Mean nearest-neighbour distance and band gap computed for crystals that contain scandium

What follows is a table of mean nearest-neighbour distance and band gap for 12 crystals that contain scandium, computed with PBE in VASP 6.6.1.

| crystal | structure | mean nearest-neighbour distance (Å) | band gap (eV) |
|---|---|---|---|
| ScAg2Au | Heusler | 2.887 | 0.0 |
| NaSc2AgTeSe3 | Pmmm | 2.820 | 0.0 |
| ScTaGe3Pb | C2 | 2.782 | 0.0 |
| ScGaAu | P6_3mc | 2.707 | 0.0 |
| Y6ScGaN8 | C2/m | 2.360 | 0.4 |
| Sc7InN8 | Cmmm | 2.243 | 0.3 |
| ScTiIr6B | F-43m | 2.242 | 0.0 |
| ScZrRu6C2 | P4/mmm | 2.206 | 0.0 |
| LaSc2AlN4 | I-4m2 | 2.180 | 0.0 |
| ScTaO4 | P-4m2 | 2.024 | 2.6 |
| ScAl3In4N8 | Cm | 2.001 | 1.0 |
| LaScAl2O6 | P4/mmm | 2.001 | 1.9 |

On the whole, the band gap goes down as the mean nearest-neighbour distance goes up: where the mean nearest-neighbour distance is larger, the band gap is mostly smaller. An example that does not fit is Y6ScGaN8, whose mean nearest-neighbour distance of 2.360 Å is larger than the 2.180 Å of LaSc2AlN4, while its band gap, at 0.4 eV, is larger than the 0.0 eV of LaSc2AlN4. The mean nearest-neighbour distance is almost identical for ScTaO4 and ScAl3In4N8, at 2.024 Å and 2.001 Å. Their band gap is not: 2.6 eV for ScTaO4 and 1.0 eV for ScAl3In4N8.